## Films with (11-20) faces compared by electron affinity and band gap

The table lists electron affinity and band gap for 17 films with (11-20) faces. All values were calculated with SCAN in VASP 6.6.1. The structures were relaxed beforehand with PBE.

| crystal | crystal structure | film | electron affinity (eV) | band gap (eV) |
|---|---|---|---|---|
| SiC2(11-20) | P3m1 | 5.9 Å | 4.7 | 0.51 |
| Al2In3As4P(11-20) | R3m | 6.3 Å | 4.7 | 0.70 |
| BeSnAs2(11-20) | R3m | 4.0 Å | 4.5 | 0.91 |
| Ga2In3Sb2As3(11-20) | R3m | 6.6 Å | 4.5 | 0.54 |
| Al2AsP(11-20) | R3m | 7.9 Å | 4.3 | 1.57 |
| GeTe(11-20) | R3m | 16.9 Å | 4.2 | 0.69 |
| Al2SbAs(11-20) | R3m | 8.5 Å | 4.2 | 1.13 |
| Cd5Te4S(11-20) | R3m | 9.2 Å | 4.0 | 1.62 |
| Al2PN(11-20) | P3m1 | 5.2 Å | 3.8 | 1.80 |
| Al3Sb2As(11-20) | P3m1 | 4.3 Å | 3.7 | 1.80 |
| Mg3Bi2(11-20) | P-3m1 | 4.7 Å | 3.6 | 1.06 |
| MgZnSeS(11-20) | P3m1 | 6.1 Å | 3.2 | 3.13 |
| Sc3AlN4(11-20) | R-3m | 7.8 Å | 2.9 | 0.57 |
| AlN(11-20) | wurtzite | 9.4 Å | 2.6 | 3.44 |
| KBrO3(11-20) | R3m | 9.1 Å | 2.3 | 4.62 |
| LaCuSO(11-20) | P-6m2 | 8.0 Å | 1.4 | 2.03 |
| CsKBr2(11-20) | R-3m | 9.9 Å | 1.3 | 4.44 |

The largest band gap belongs to KBrO3(11-20), at 4.62 eV. The smallest belongs to SiC2(11-20), at 0.51 eV. Sorting by band gap roughly reverses the order by electron affinity. The crystals with a larger band gap mostly show a smaller electron affinity. Al2AsP(11-20) and Sc3AlN4(11-20) form an exception. Al2AsP(11-20) has a larger band gap (1.57 eV against 0.57 eV). Its electron affinity is larger all the same (4.3 eV against 2.9 eV).